Young's modulus and Poisson's ratio across a set of crystals that contain tin

Using PET-MAD-S 1.6+D3(BJ) calculations run in UPET, the Young's modulus and Poisson's ratio were determined for 13 crystals that contain tin. The results are shown below. Unlike the other columns, the mean atomic mass does not come from the calculations. It is fixed by the formula of each crystal.

\begin{tabular}{lrrrr}
\hline
crystal & structure & mean atomic mass (u) & Young's modulus (GPa) & Poisson's ratio \\
\hline
SnPb3I8 & P2/m & 146.29 & 17.53 & 0.2748 \\
CdCu4HgSn2Te8 & Amm2 & 114.09 & 42.08 & 0.3575 \\
CsSnBr3 & cubic perovskite & 98.27 & 25.98 & 0.3109 \\
HfSnSe3S & P3m1 & 94.36 & 53.68 & 0.2568 \\
SnSe2 & CdI2 type & 92.22 & 49.44 & 0.2786 \\
TiSnSe4 & P3m1 & 80.41 & 49.44 & 0.2666 \\
TiSnSe3S & P3m1 & 72.59 & 58.58 & 0.2508 \\
HfSnS4 & Imma & 70.91 & 71.47 & 0.2404 \\
TiSn2Se2S4 & P3m1 & 63.50 & 58.74 & 0.2528 \\
SnS2 & CdI2 type & 60.94 & 57.37 & 0.2598 \\
Sn3N4 & P31c & 58.88 & 122.19 & 0.3283 \\
SnO2 & Pa-3 & 50.24 & 303.94 & 0.2799 \\
ZrZn4SiGeSnN8 & P1 & 42.76 & 205.32 & 0.2969 \\
\hline
\end{tabular}

The mean atomic mass and the Young's modulus broadly move in opposite directions. Where the mean atomic mass is higher, the Young's modulus is usually lower. Comparing HfSnS4 with SnS2 shows a departure from the tendency: HfSnS4 has the higher mean atomic mass (70.91 u versus 60.94 u) but the higher Young's modulus (71.47 GPa versus 57.37 GPa). The Young's modulus ranges from 17.53 GPa for SnPb3I8 to 303.94 GPa for SnO2.